## Crystals of space group P4/mmm: formation energy, maximum atomic spin moment, density and mean nearest-neighbour distance

This table contains 15 crystals of space group P4/mmm with their formation energy, maximum atomic spin moment, density and mean nearest-neighbour distance, calculated with PBE in VASP.

| crystal | formation energy (eV/atom) | max. spin moment of an atom (μB) | density (g/cm³) | mean nearest-neighbour distance (Å) |
|---|---|---|---|---|
| Mn2InAu | 0.0619 | 3.7 | 10.131 | 2.7790 |
| Mg2CrFe | 0.4279 | 3.6 | 3.876 | 2.7775 |
| Ba2MnCoO5 | -1.9557 | 3.5 | 6.155 | 2.1160 |
| Fe2PdPt | -0.1471 | 2.9 | 12.325 | 2.6896 |
| CaFeO2 | -2.0064 | 2.9 | 4.432 | 2.0754 |
| CsNdTi2O6 | -2.8743 | 2.8 | 6.147 | 2.1379 |
| Ba2HfMnO6 | -2.7616 | 2.8 | 7.413 | 2.1647 |
| Fe6Ni5Pt | -0.0674 | 2.7 | 9.631 | 2.5265 |
| Mn2HgSi | 0.0618 | 2.4 | 9.817 | 2.5578 |
| HfVSe4 | -0.6514 | 1.9 | 6.886 | 2.7556 |
| FeSn2 | 0.1175 | 1.8 | 7.852 | 2.7523 |
| ZnAl3Co12 | -0.1130 | 1.6 | 7.742 | 2.5253 |
| Ba2VMoO6 | -2.5728 | 1.0 | 6.640 | 2.1722 |
| CrMoO6 | -1.5431 | 0.1 | 3.923 | 1.8336 |
| Lu2Ga8Co | -0.4506 | 0.0 | 8.255 | 2.7376 |

Mean nearest-neighbour distance: maximum 2.7790 Å for Mn2InAu, minimum 1.8336 Å for CrMoO6. Mean nearest-neighbour distance and formation energy tend to rise together across the table. The tendency does not hold for Ba2HfMnO6 compared with CrMoO6. Although Ba2HfMnO6 has the larger mean nearest-neighbour distance (2.1647 Å, against 1.8336 Å for CrMoO6), its formation energy of -2.7616 eV/atom is lower than the -1.5431 eV/atom of CrMoO6.